Below are mean nearest-neighbour distance and reflectance at 589 nm for 11 crystals of three elements. The values come from PBEsol calculations run in VASP 6.6.1.

| crystal | mean nearest-neighbour distance (Å) | reflectance at 589 nm (%) |
|---|---|---|
| Zn3PbSe4 (Pm-3m) | 2.76 | 52.51 |
| In6FeOs (Pmn2_1) | 2.61 | 50.64 |
| Ga8AgAu (C222) | 2.61 | 81.86 |
| Ta2Ni5Pd5 (Pmmm) | 2.61 | 60.25 |
| HgSiSe (P2_1/m) | 2.56 | 67.40 |
| V2Ni5Pd5 (Pmmm) | 2.54 | 72.30 |
| KCdF3 (cubic perovskite) | 2.38 | 4.67 |
| Cu2SiSe3 (Cc) | 2.32 | 34.56 |
| BaTiO3 (P4mm) | 2.09 | 23.43 |
| PrGaO3 (cubic perovskite) | 2.08 | 19.76 |
| ZnSiN2 (Pna2_1) | 1.81 | 16.45 |

Crystals with a higher reflectance at 589 nm mostly have a larger mean nearest-neighbour distance as well. Against the trend, V2Ni5Pd5 has a higher reflectance at 589 nm than Zn3PbSe4, 72.30 % against 52.51 %, and a mean nearest-neighbour distance that is smaller, 2.54 Å against 2.76 Å.